# Computed mean nearest-neighbour distance, ionisation energy, surface energy and band gap of films that contain zinc

The table lists the mean nearest-neighbour distance, ionisation energy, surface energy and band gap of 11 films that contain zinc, calculated with r2SCAN in VASP.

```json
[
  {"crystal": "Mg4ZnO5(100)", "crystal structure": "C2/m", "film": "8.6 Å", "mean nearest-neighbour distance (Å)": 1.96, "ionisation energy (eV)": 4.5, "surface energy (J/m²)": 3.349, "band gap (eV)": 0.47},
  {"crystal": "Na4ZnCdS4(001)", "crystal structure": "I222", "film": "5.4 Å", "mean nearest-neighbour distance (Å)": 2.58, "ionisation energy (eV)": 5.1, "surface energy (J/m²)": 0.344, "band gap (eV)": 2.82},
  {"crystal": "ZnHg2Te3(010)", "crystal structure": "Imm2", "film": "13.8 Å", "mean nearest-neighbour distance (Å)": 2.70, "ionisation energy (eV)": 5.2, "surface energy (J/m²)": 0.157, "band gap (eV)": 0.91},
  {"crystal": "ZnTe(110)", "crystal structure": "zinc blende", "film": "12.8 Å", "mean nearest-neighbour distance (Å)": 2.61, "ionisation energy (eV)": 5.4, "surface energy (J/m²)": 0.323, "band gap (eV)": 2.15},
  {"crystal": "ZnIn4P4S(11-20)", "crystal structure": "R3m", "film": "8.2 Å", "mean nearest-neighbour distance (Å)": 2.45, "ionisation energy (eV)": 5.5, "surface energy (J/m²)": 0.643, "band gap (eV)": 1.62},
  {"crystal": "MgZn2Te3(11-20)", "crystal structure": "P3m1", "film": "6.5 Å", "mean nearest-neighbour distance (Å)": 2.63, "ionisation energy (eV)": 5.6, "surface energy (J/m²)": 0.348, "band gap (eV)": 2.17},
  {"crystal": "ZnSe(10-10)", "crystal structure": "P6_3mc", "film": "10.3 Å", "mean nearest-neighbour distance (Å)": 2.39, "ionisation energy (eV)": 5.8, "surface energy (J/m²)": 0.497, "band gap (eV)": 1.92},
  {"crystal": "ZnO(10-10)", "crystal structure": "wurtzite", "film": "11.4 Å", "mean nearest-neighbour distance (Å)": 1.92, "ionisation energy (eV)": 5.9, "surface energy (J/m²)": 1.117, "band gap (eV)": 1.26},
  {"crystal": "MgZnSeS(11-20)", "crystal structure": "P3m1", "film": "10.0 Å", "mean nearest-neighbour distance (Å)": 2.38, "ionisation energy (eV)": 6.3, "surface energy (J/m²)": 0.481, "band gap (eV)": 3.06},
  {"crystal": "Ta2ZnO6(100)", "crystal structure": "P4_2/mnm", "film": "7.1 Å", "mean nearest-neighbour distance (Å)": 1.90, "ionisation energy (eV)": 7.7, "surface energy (J/m²)": 1.141, "band gap (eV)": 3.56},
  {"crystal": "ZnF2(001)", "crystal structure": "rutile", "film": "4.7 Å", "mean nearest-neighbour distance (Å)": 1.88, "ionisation energy (eV)": 8.0, "surface energy (J/m²)": 0.923, "band gap (eV)": 4.51}
]
```

The largest band gap in the set belongs to ZnF2(001), at 4.51 eV, while Mg4ZnO5(100) has the smallest band gap, at 0.47 eV. Crystals with a larger band gap tend to have a higher ionisation energy as well. The trend does not hold for Na4ZnCdS4(001) and ZnO(10-10). Although the band gap of Na4ZnCdS4(001) is larger (2.82 eV compared with 1.26 eV), its ionisation energy is lower, at 5.1 eV against 5.9 eV.